### Calculated work function and density of states near the Fermi level of films that contain aluminium

I ran r2SCAN calculations in VASP 6.6.1 for 11 films that contain aluminium, and the table below gives the work function and density of states near the Fermi level that came out of them. The crystal structures themselves had been relaxed beforehand with PBEsol.

```
crystal          crystal structure                    film  work function (eV)  DOS within 0.2 eV of the Fermi level (states/eV per atom)
SrAl2(11-20)                P6/mmm                   9.3 Å               3.725                                                       0.66
ZrAl3(100)                  I4/mmm                   4.0 Å               3.996                                                       0.58
TiAl6Ni(010)                  C2/m                   5.9 Å               4.390                                                       0.57
TiAl3NiPt(010)                Amm2                   5.8 Å               4.513                                                       0.55
LaAl2Ge2(11-20)                  –  8 Å, La at the surface               3.665                                                       0.51
Al4Ni3Pt(100)                 Cmmm                   5.8 Å               4.121                                                       0.47
YAlSi(100)                    Cmcm                   6.0 Å               3.462                                                       0.46
ScAl(110)                CsCl type                  21.3 Å               3.715                                                       0.45
Al3Ag(010)                    R-3m                   4.3 Å               4.479                                                       0.37
Al2Ni(100)                    Immm                   4.7 Å               4.531                                                       0.36
AlCu4(10-11)                  R-3m                   6.8 Å               4.281                                                       0.31
```

SrAl2(11-20) comes out with the highest density of states near the Fermi level in the table (0.66 states/eV per atom), and AlCu4(10-11) with the lowest density of states near the Fermi level (0.31 states/eV per atom). I looked for a link between the density of states near the Fermi level and the work function, but within this table there is none that stands out.